**Crystals of space group Pnma compared by Young's modulus and lattice parameter a**

For 6 crystals of space group Pnma, the Young's modulus and lattice parameter a were calculated with rigid-ion Morse using LAMMPS 22 Jul 2025, and the results are collected below.

| crystal | Young's modulus (GPa) | a (Å) |
|---|---|---|
| MgGeO3 | 317.0 | 5.174 |
| ZnSiO3 | 302.7 | 5.002 |
| SrZrO3 | 223.9 | 5.849 |
| Al2GeO5 | 200.7 | 7.551 |
| Al2SnO5 | 176.2 | 7.647 |
| SrCaO2 | 86.5 | 6.149 |

A larger lattice parameter a tends to come with a lower Young's modulus in this table. It does not hold for MgGeO3 and ZnSiO3. Here the crystal with the larger lattice parameter a, MgGeO3 (5.174 Å against 5.002 Å), is also the one whose Young's modulus is higher (317.0 GPa against 302.7 GPa).